Films with (11-20) faces that contain arsenic, with work function, band gap and surface energy

Calculated work function, band gap and surface energy are tabulated for 10 films with (11-20) faces that contain arsenic. Calculations were done with r2SCAN in the unnamed code.

| crystal | crystal structure | film | work function (eV) | band gap (eV) | surface energy (J/m²) |
|---|---|---|---|---|---|
| Ta2AsP(11-20) | P-6m2 | 8.3 Å | 4.358 | 0.0 | 2.4 |
| Hf4BiAsP2(11-20) | P-6m2 | 7.5 Å | 4.078 | 0.0 | 1.6 |
| Ni2SbAs(11-20) | P-6m2 | 7.5 Å | 4.873 | 0.0 | 1.0 |
| Ce2AsN(11-20) | R-3m | 3.8 Å | 2.354 | 0.0 | 1.0 |
| SrPtAs(11-20) | P6_3/mmc | 10.7 Å | 3.725 | 0.0 | 1.0 |
| BaHfAs2(11-20) | R-3m | 10.0 Å | 3.333 | 0.0 | 0.8 |
| BaPdAs(11-20) | P-6m2 | 4.3 Å | 3.469 | 0.0 | 0.8 |
| CoNiAs2(11-20) | P-3m1 | 3.6 Å | 4.971 | 0.0 | 0.7 |
| NiAs(11-20) | NiAs type | 3.6 Å | 4.781 | 0.0 | 0.6 |
| InBiSbAs(11-20) | R3m | 6.2 Å | 4.190 | 0.0 | 0.4 |

The surface energy and the work function vary independently of each other in this set, as far as can be seen. At 2.4 J/m², the surface energy of Ta2AsP(11-20) is the highest in the table. The lowest is that of InBiSbAs(11-20), at 0.4 J/m².